## Electron affinity and band gap: single layers that contain selenium

This table holds calculated electron affinity and band gap for 14 single layers that contain selenium. The method is PBEsol, and the program is SIESTA 5.4.2.

| crystal | electron affinity (eV) | band gap (eV) |
|---|---|---|
| PbSe | 3.281 | 1.279 |
| GaSe | 3.628 | 2.149 |
| Al3GaTe2SeS | 3.678 | 1.764 |
| Mo3Te2Se4 | 3.716 | 1.445 |
| Al4Te2SeS | 3.722 | 1.731 |
| Ga4Te2SeS | 3.909 | 1.531 |
| Al2SeS | 3.978 | 1.988 |
| SbAsTe2Se | 4.233 | 0.720 |
| CdSe | 4.749 | 0.520 |
| ZrHfSe4 | 5.165 | 0.414 |
| GeSnSe4 | 5.541 | 0.256 |
| Hf2SnSe3S3 | 5.543 | 0.405 |
| HfSn2Se3S3 | 5.613 | 0.512 |
| HfSn3Se8 | 5.900 | 0.000 |

The electron affinity ranges from 3.281 eV for PbSe up to 5.900 eV for HfSn3Se8. Crystals with a larger electron affinity mostly have a smaller band gap.

Al2SeS and PbSe go against this. Al2SeS has the larger electron affinity, 3.978 eV to 3.281 eV, while its band gap of 1.988 eV is larger than the 1.279 eV of PbSe. Of the crystals here, 4 contain tin. The electron affinity averages 5.649 eV among them and 4.006 eV among the rest.